A data brief on crystals that contain sulfur: band gaps

The band gaps shown for the following 11 crystals that contain sulfur were obtained by calculation, with r2SCAN as the method and GPAW as the code. Before these calculations, all structures were relaxed with r2SCAN+rVV10. Unlike the other columns, the mean atomic mass is taken from the formula, not calculated. Not all of these crystals have necessarily been made. Calculations like these cannot tell, and some exist only on paper.

```json
[
  {"crystal": "SnS", "structure": "rock salt", "band gap (eV)": 0.0, "mean atomic mass (u)": 75.4},
  {"crystal": "GeSnS2", "structure": "Pmc2_1", "band gap (eV)": 1.0, "mean atomic mass (u)": 63.9},
  {"crystal": "GeSn2Se3S3", "structure": "Cm", "band gap (eV)": 0.8, "mean atomic mass (u)": 71.5},
  {"crystal": "NbWSe3S", "structure": "P3m1", "band gap (eV)": 0.0, "mean atomic mass (u)": 91.0},
  {"crystal": "TiSn2S6", "structure": "P-31m", "band gap (eV)": 0.4, "mean atomic mass (u)": 53.1},
  {"crystal": "ZrHf2Se5S", "structure": "P3m1", "band gap (eV)": 0.7, "mean atomic mass (u)": 97.2},
  {"crystal": "SnS", "structure": "NiAs type", "band gap (eV)": 0.0, "mean atomic mass (u)": 75.4},
  {"crystal": "GeS", "structure": "Pnma", "band gap (eV)": 1.3, "mean atomic mass (u)": 52.3},
  {"crystal": "NbMoSe3S", "structure": "P3m1", "band gap (eV)": 0.0, "mean atomic mass (u)": 76.3},
  {"crystal": "Ge4Se3S", "structure": "Cc", "band gap (eV)": 1.1, "mean atomic mass (u)": 69.9},
  {"crystal": "ReMoSe2S2", "structure": "P3m1", "band gap (eV)": 0.0, "mean atomic mass (u)": 84.0}
]
```

A similar mean atomic mass does not mean a similar band gap. For TiSn2S6 and GeS, the mean atomic mass is 53.1 u and 52.3 u, while the band gap is 0.4 eV and 1.3 eV. On the whole, the mean atomic mass and the band gap move in opposite directions: a higher mean atomic mass mostly goes with a smaller band gap. The trend does not hold for ZrHf2Se5S and SnS (rock salt). Although ZrHf2Se5S has a higher mean atomic mass (97.2 u versus 75.4 u), its band gap is larger, at 0.7 eV compared with 0.0 eV. Of the crystals listed, 4 contain germanium. Their mean band gap is 1.1 eV, compared with 0.2 eV for the others.